Results for crystals of space group Pm: volume per atom and density

Each row of the table is one of 10 crystals of space group Pm. The columns give the volume per atom and density. All entries were obtained with PET-OMat-S+D3(BJ) in UPET 0.3.1.

| crystal | volume per atom (Å³) | density (g/cm³) |
|---|---|---|
| Si2GeN4 | 11.084 | 3.96 |
| Hf3GeSn2N8 | 15.410 | 7.37 |
| W3MoTe2Se6 | 21.231 | 8.97 |
| Zr2Se3S3 | 21.781 | 4.91 |
| Al2In4AsP5 | 24.024 | 4.28 |
| Zn3HgSe4 | 24.255 | 6.10 |
| AlIn3As4 | 26.978 | 5.16 |
| Mg2PbIBr5 | 30.340 | 4.76 |
| Bi2Sb2Te5Se | 31.952 | 7.16 |
| Zr2I3Br3 | 33.569 | 4.96 |

The volume per atom and the density show no clear relation in this table. The density follows from two quantities. These are the mean atomic mass and the volume per atom. The first is divided by the second. A factor of 1.6605 converts u/Å³ to g/cm³. These calculations do not show whether every crystal here can be made. Some of them exist only on paper.